Volume per atom, longitudinal speed of sound and formation energy of crystals that contain cadmium

For 12 crystals that contain cadmium, the volume per atom, longitudinal speed of sound and formation energy were calculated with PET-OMAD-S. The calculations were run in UPET, and the results are collected in the table below.

| crystal | volume per atom (Å³) | longitudinal speed of sound (km/s) | formation energy (eV/atom) |
|---|---|---|---|
| CdPbAs2 (Aem2) | 29.53 | 3.192 | 0.11 |
| Cd2SiGeAs4 (I-4) | 24.37 | 4.325 | -0.08 |
| ZnCdHgTe3 (Cm) | 32.14 | 3.112 | -0.30 |
| Cd3Te2Se (P3m1) | 32.14 | 3.284 | -0.43 |
| ZnCd3Te2Se2 (Cmm2) | 29.52 | 3.466 | -0.47 |
| CdPb3Se4 (Pm-3m) | 27.01 | 3.194 | -0.48 |
| MgCd2Te3 (I-4m2) | 33.94 | 3.242 | -0.53 |
| Zn2Cd2TeSe3 (R3m) | 26.62 | 3.713 | -0.54 |
| Cd5HgSeS5 (P3m1) | 25.39 | 3.797 | -0.54 |
| AlCd2AgSe4 (I-42m) | 26.06 | 3.773 | -0.57 |
| CdS (wurtzite) | 24.75 | 4.121 | -0.63 |
| BeCdSeS (R3m) | 20.63 | 4.625 | -0.69 |

Where the volume per atom is larger, the longitudinal speed of sound is mostly lower. Cd3Te2Se and CdPb3Se4 run against this tendency. Cd3Te2Se has the larger volume per atom (32.14 Å³ against 27.01 Å³), yet its longitudinal speed of sound is higher (3.284 km/s against 3.194 km/s). Averaged over the 3 crystals that contain sulfur, the longitudinal speed of sound is 4.181 km/s. The remaining crystals average 3.478 km/s.